Results for crystals of space group Cmmm that contain oxygen: lattice parameter a and band gap

The following table holds 12 crystals of space group Cmmm that contain oxygen together with their lattice parameter a and band gap, all calculated by me with LDA+U in SIESTA.

| crystal | a (Å) | band gap (eV) |
|---|---|---|
| Ca3Ti2SnO9 | 5.502 | 2.9 |
| Sr3Ti2SnO9 | 5.565 | 2.8 |
| Ti2SnPb3O9 | 5.606 | 2.6 |
| Ba3Ti2SnO9 | 5.673 | 2.6 |
| Ba3ZrSn2O9 | 5.824 | 2.1 |
| SiGeO4 | 6.017 | 2.9 |
| TiSiO4 | 6.177 | 1.3 |
| SnSiO4 | 6.229 | 2.0 |
| TiGeO4 | 6.363 | 1.3 |
| GeSnO4 | 6.417 | 0.7 |
| HfGeO4 | 6.465 | 1.4 |
| MnPbO4 | 6.573 | 0.0 |

- Among these crystals, the lattice parameter a of MnPbO4 is largest, at 6.573 Å, while that of Ca3Ti2SnO9 is smallest, at 5.502 Å.
- In most cases, the crystal with the larger band gap has the smaller lattice parameter a.
- One counterexample is SiGeO4 compared with Ti2SnPb3O9. Its band gap is larger (2.9 eV versus 2.6 eV), while its lattice parameter a is larger (6.017 Å versus 5.606 Å).